### Table of volume per atom, lattice parameter c and minimum direct gap for crystals with the wurtzite structure

Calculated values of the volume per atom, lattice parameter c and minimum direct gap follow for 11 crystals with the wurtzite structure. The method is r2SCAN, and the program is VASP 6.6.1.

```
crystal  volume per atom (Å³)   c (Å)  minimum direct gap (eV)
LiI                     32.71  7.3685                     5.13
BiP                     31.62  6.1183                     1.24
CuI                     27.27  6.9942                     1.73
GeS                     25.27  5.5461                     1.72
BeTe                    22.70  6.5897                     3.20
CuBr                    22.62  6.5796                     0.93
BSb                     18.11  6.1103                     1.49
BeSe                    17.27  6.0098                     4.59
BeS                     14.49  5.6661                     5.66
AlN                     10.38  4.9761                     4.93
BeO                      6.88  4.3759                     8.52
```

Highest value of volume per atom: LiI, 32.71 Å³. Lowest value: BeO, 6.88 Å³. A larger lattice parameter c generally goes with a larger volume per atom. Compare BSb with GeS: the lattice parameter c is 6.1103 Å and 5.5461 Å, so BSb has the larger lattice parameter c. The volume per atom of BSb (18.11 Å³) is nevertheless smaller than that of GeS (25.27 Å³). Another counterexample: the lattice parameter c is larger for BeTe (6.5897 Å) than for BiP (6.1183 Å), whereas the volume per atom is smaller for BeTe (22.70 Å³) than for BiP (31.62 Å³). For the 4 crystals that contain beryllium, the volume per atom averages 15.33 Å³, compared with 24.00 Å³ for all others.